Calculation results for point defects in crystals that contain copper, distance to the site's neighbours and change in volume per atom

Below are 10 point defects in crystals that contain copper. For each, the distance to the site's neighbours and change in volume per atom were calculated. The calculations used PET-OMat-S in UPET 0.3.1.

| crystal | crystal structure | defect | mean distance to neighbours (Å) | change in volume (%) |
|---|---|---|---|---|
| Sr2CuO3 | Immm | 25% Y | 2.50 | −1.5 |
| Al4CuPt | I422 | Ru-doped, cell of 24 atoms | 2.57 | −0.6 |
| Al5CuW2 | Cmmm | 25% Cr, +1.6% biaxial strain in the (110) plane | 2.82 | −0.4 |
| CaCuP | P6_3/mmc | 25% Cd | 2.54 | 8.2 |
| CaCu2O3 | Pmmn | 8.33% H | 1.63 | −0.5 |
| Ti3Cu | Cu3Au type | W-doped, cell of 32 atoms | 2.79 | −0.3 |
| Cu2Sb | P4/nmm | Pd-doped, cell of 24 atoms | 2.76 | 0.7 |
| InCuO2 | P6_3/mmc | Mg-doped, cell of 32 atoms | 1.89 | 0.8 |
| Ni2Cu3 | R-3m | 7.14% Pt | 2.57 | 1.5 |
| Al4CuRh | I422 | Au-doped, cell of 24 atoms | 2.66 | 1.3 |

The table shows no clear relation between the change in volume per atom and the distance to the site's neighbours. The crystals that contain oxygen number 3. They have a mean distance to the site's neighbours of 2.01 Å. For the rest it is 2.67 Å. For Al5CuW2 with 25% Cr, the distance to the site's neighbours is 2.82 Å. No other crystal here reaches that. At the other end stands CaCu2O3 with 8.33% H, with 1.63 Å.